For 8 crystals of space group R-3m that contain germanium, r2SCAN calculations in the unnamed plane-wave code yield the elastic constant C33 and band gap shown in the table.

| crystal | C33 (GPa) | band gap (eV) |
|---|---|---|
| Mn4GeTe5 | 94.5 | 0.0 |
| Pt4GeTe5 | 135.7 | 0.0 |
| ZrTaGe2 | 188.9 | 0.0 |
| Cu4GeTe5 | 105.8 | 0.0 |
| Ge2SeS3 | 128.0 | 0.2 |
| SiGe | 185.3 | 0.6 |
| SiGe4 | 171.5 | 0.7 |
| GePb4Te5 | 68.4 | 0.9 |

In this set the band gap does not follow the elastic constant C33 in any clear way. Averaged over the 4 crystals that contain tellurium, the elastic constant C33 is 101.1 GPa. The other crystals average 168.4 GPa.